**Calculated maximum shift of a host atom and outward shift of the neighbours of point defects in crystals that contain titanium**

Using PBE+D3(BJ) in VASP, we calculate the maximum shift of a host atom and outward shift of the neighbours for each of 14 point defects in crystals that contain titanium. The table shows the values.

```
crystal	crystal structure	defect	max. shift of a host atom (Å)	mean outward shift of neighbours (Å)
TiSnSeS3	P3m1	S-on-Se antisite, cell of 24 atoms	0.04	0.0
Hf2TiTa2Se10	P3m1	Se vacancy (site 9 of 10), cell of 44 atoms	0.41	0.4
Ti2SeS3	P3m1	S-on-Se antisite, cell of 24 atoms	0.12	0.0
Ti2Sn2TeS7	Pm	S-on-Sn antisite (site 2 of 2), cell of 24 atoms	0.13	-0.1
TiMo3S8	P-6m2	Mo vacancy (site 1 of 2), cell of 35 atoms	0.10	0.1
TiMoSe2S2	P-6m2	Se vacancy, cell of 23 atoms	0.09	0.0
TiSnSe4	P-3m1	Sn vacancy, cell of 23 atoms	1.27	-0.2
TiMoS4	P-6m2	Ti vacancy, cell of 23 atoms	1.04	0.0
ZrTiS4	P-3m1	Zr vacancy, cell of 23 atoms	0.05	0.0
TiMoSe3S	P3m1	Se-on-Mo antisite, cell of 24 atoms	0.21	0.1
LiTi3S6	P-3m1	Li vacancy, cell of 39 atoms	0.04	0.0
TiPt2Se6	P-3m1	Ti vacancy, cell of 35 atoms	0.14	0.0
TiSn2S6	P-3m1	Ti vacancy, cell of 35 atoms	0.69	-0.1
HfTiSe2S2	Pm	S vacancy (next to 2 Hf and 1 Ti), cell of 23 atoms	0.36	0.3
```

Among the crystals that contain sulfur, 11 in all, the mean maximum shift of a host atom is 0.26 Å. For the rest it is 0.61 Å. We find no clear link between maximum shift of a host atom and outward shift of the neighbours here.